Crystals of space group Pmn2_1 that contain oxygen: band gaps

This brief covers 9 crystals of space group Pmn2_1 that contain oxygen. Their band gaps were calculated with r2SCAN, run in VASP 6.6.1. The crystal structures had been relaxed beforehand with PBEsol. Unlike the other columns, the mean atomic mass comes from the formula alone.

| crystal | mean atomic mass (u) | band gap (eV) |
|---|---|---|
| Li3PO4 | 14.47 | 6.747 |
| ScNbO4 | 33.64 | 2.898 |
| MoGeO5 | 35.51 | 0.000 |
| TaNbO5 | 50.55 | 2.522 |
| CdTeO4 | 50.67 | 1.760 |
| ZnCdO2 | 52.45 | 0.504 |
| TaSO | 76.34 | 0.000 |
| NbTeO | 78.83 | 0.000 |
| TaTeO | 108.18 | 0.000 |

The mean atomic mass and the band gap broadly run in opposite directions: crystals with a higher mean atomic mass generally have a smaller band gap. For ZnCdO2 and MoGeO5 the order is different: ZnCdO2 has the higher mean atomic mass (52.45 u versus 35.51 u), while its band gap (0.504 eV) is larger than that of MoGeO5 (0.000 eV).